# Films that contain oxygen: surface energy and band gap

The 7 films that contain oxygen in the table are listed with their surface energy and band gap. These were obtained from calculations with PBEsol in FLEUR.

| crystal | crystal structure | film | surface energy (J/m²) | band gap (eV) |
|---|---|---|---|---|
| HfO2(101) | P4_2/nmc | 11.7 Å | 1.2 | 4.1 |
| CaO(001) | rock salt | 7.2 Å | 0.7 | 3.1 |
| Gd2O3(0001) | P-3m1 | 11.7 Å | 0.9 | 3.0 |
| MgO(110) | rock salt | 13.4 Å | 2.3 | 2.2 |
| LiGaO2(001) | I4_1/amd | 10.7 Å | 1.2 | 1.6 |
| Bi2TeO2(101) | I4/mmm | 7.6 Å | 0.5 | 1.0 |
| CdO(110) | rock salt | 6.7 Å | 1.3 | 0.0 |

The highest surface energy belongs to MgO(110) (2.3 J/m²), the lowest surface energy to Bi2TeO2(101) (0.5 J/m²). For these crystals, the surface energy gives no clear indication of the band gap.